### Outward shift of the neighbours and maximum shift of a host atom in aluminium vacancies

Below are outward shift of the neighbours and maximum shift of a host atom for 10 aluminium vacancies. All values come from PBE calculations run in the unnamed code.

```
crystal    crystal structure                                                                                              defect  mean outward shift of neighbours (Å)  max. shift of a host atom (Å)
Al5Ga3Au4              P-43m                                                          Al vacancy (site 2 of 3), cell of 23 atoms                                   0.1                           0.06
Al3As2P                 Imm2                                                 Al vacancy (next to 2 As and 2 P), cell of 29 atoms                                  −0.1                           0.10
AlCuO2              P6_3/mmc                              Al vacancy, −2.4% biaxial strain in the (0001) plane, cell of 31 atoms                                   0.1                           0.12
Al3CuPt                 P3m1  Al vacancy (next to 6 Al, 3 Cu and 2 Pt), +2% biaxial strain in the (0001) plane, cell of 44 atoms                                   0.0                           0.16
Al2RuB6                 R-3m                                                                        Al vacancy, cell of 35 atoms                                   0.0                           0.22
Al2CuIr                 Cmme                                                         Al vacancy (12-fold site), cell of 31 atoms                                  −0.1                           0.27
Al2Ga3As5                R3m                                                          Al vacancy (site 2 of 2), cell of 39 atoms                                  −0.2                           0.27
GaAlN2                    Cm                 Al vacancy (site 1 of 2), −3.6% biaxial strain in the (100) plane, cell of 31 atoms                                   0.2                           0.27
AlGaIn2N4               P3m1                                                                        Al vacancy, cell of 31 atoms                                   0.3                           0.34
Al2SbAs                  R3m                                                Al vacancy (next to 1 As and 3 Sb), cell of 27 atoms                                  −0.3                           0.41
```

At 0.3 Å, the outward shift of the neighbours of the Al vacancy in AlGaIn2N4 is the largest in the table. At −0.3 Å, that of the Al vacancy in Al2SbAs is the smallest. Compared crystal by crystal, outward shift of the neighbours and maximum shift of a host atom follow no recognizable pattern.